### Calculated mean nearest-neighbour distance and surface energy of films with (110) faces that contain tellurium

Calculations with SevenNet-l3i5 in SevenNet 0.13.0 provided the mean nearest-neighbour distance and surface energy of 7 films with (110) faces that contain tellurium, which are presented in the following table.

```
crystal,crystal structure,film,mean nearest-neighbour distance (Å),surface energy (J/m²)
SnPbTe2(110),P4/mmm,12.7 Å,3.05,0.135
KNaLi2Te2(110),Pmma,9.3 Å,2.90,0.284
ZnTe(110),zinc blende,8.7 Å,2.63,0.217
InCuTe2(110),I-42d,6.7 Å,2.59,0.223
BeTe(110),zinc blende,9.9 Å,2.40,0.364
LaTe(110),rock salt,13.6 Å,3.20,0.555
PbTe(110),rock salt,9.1 Å,3.08,0.225
```

No consistent tendency in the mean nearest-neighbour distance can be read from the surface energy for this set of crystals. The surface energy ranges from 0.135 J/m² for SnPbTe2(110) to 0.555 J/m² for LaTe(110).